Quantum ESPRESSO calculations at the PBE level gave the maximum atomic spin moment, change in volume per atom, distance to the site's neighbours and density of states near the Fermi level of the 8 point defects in crystals that contain vanadium listed here.

| crystal | crystal structure | defect | max. spin moment of an atom (μB) | change in volume (%) | mean distance to neighbours (Å) | DOS within 0.4 eV of the Fermi level (states/eV per atom) |
|---|---|---|---|---|---|---|
| VTl2CS | P-6m2 | 25% Pb | 0.890 | −0.23 | 2.975 | 0.502 |
| ScV2BrN2 | P-6m2 | Se-doped, cell of 24 atoms | 0.405 | −0.43 | 2.326 | 0.704 |
| V6Ni16Si7 | Fm-3m | Ge-doped, cell of 29 atoms | 0.964 | 1.19 | 2.287 | 0.929 |
| Zr2VN3 | P-3m1 | 25% Ti | 0.020 | −4.31 | 2.153 | 0.574 |
| Nb4VC2N3 | P-6m2 | Mn-doped, cell of 40 atoms | 0.706 | −0.62 | 2.123 | 0.426 |
| TiVO4 | Cmmm | Nb-doped, cell of 24 atoms | 0.929 | 1.88 | 1.996 | 0.445 |
| VO2 | rutile | 25% Cr | 2.095 | −0.26 | 1.948 | 0.445 |
| VInC2 | P3m1 | 25% N | 0.508 | −1.89 | 1.883 | 0.471 |

As a rule, a larger change in volume per atom goes with a larger maximum atomic spin moment in this table. Nb-doped TiVO4 runs against this: its change in volume per atom is larger than that of VO2 with 25% Cr (1.88 % against −0.26 %), but its maximum atomic spin moment is smaller (0.929 μB against 2.095 μB). The maximum atomic spin moment ranges from 0.020 μB for Zr2VN3 with 25% Ti to 2.095 μB for VO2 with 25% Cr. The maximum atomic spin moment averages 0.377 μB over the 3 crystals that contain nitrogen and 1.077 μB over all others.